## A table of Poisson's ratio, elastic constant C13, density and elastic constant C11 for crystals of space group P3m1 that contain sulfur

Each row of the table is one of 7 crystals of space group P3m1 that contain sulfur. The Poisson's ratio, elastic constant C13, density and elastic constant C11 are given for each. The calculations used PBEsol and were run in GPAW 26.7.0.

| crystal | Poisson's ratio | C13 (GPa) | density (g/cm³) | C11 (GPa) |
|---|---|---|---|---|
| Hg2SeS | 0.3793 | 40 | 7.79 | 75 |
| Cd2HgTeS2 | 0.3721 | 38 | 6.16 | 77 |
| Cd2HgSeS2 | 0.3742 | 42 | 6.04 | 86 |
| AgGaS2 | 0.3594 | 61 | 5.43 | 123 |
| MgZn2SeS2 | 0.3361 | 41 | 3.86 | 107 |
| MgZn2CdS4 | 0.3488 | 46 | 3.85 | 99 |
| LiAlS2 | 0.3237 | 23 | 2.07 | 85 |

A rough rule holds in this set. A higher density tends to come with a higher Poisson's ratio. Treat it as a tendency only. Not every pair follows the trend. For Cd2HgTeS2 the density is 6.16 g/cm³ and the Poisson's ratio is 0.3721. For Cd2HgSeS2 they are 6.04 g/cm³ and 0.3742. So Cd2HgTeS2 has the higher density, but its Poisson's ratio is lower. Split the table in two. The 3 crystals that contain mercury have a mean density of 6.66 g/cm³. The others have a mean of 3.80 g/cm³. For Hg2SeS the density is 7.79 g/cm³. No crystal in the table goes above that. For LiAlS2 it is 2.07 g/cm³, and none goes below.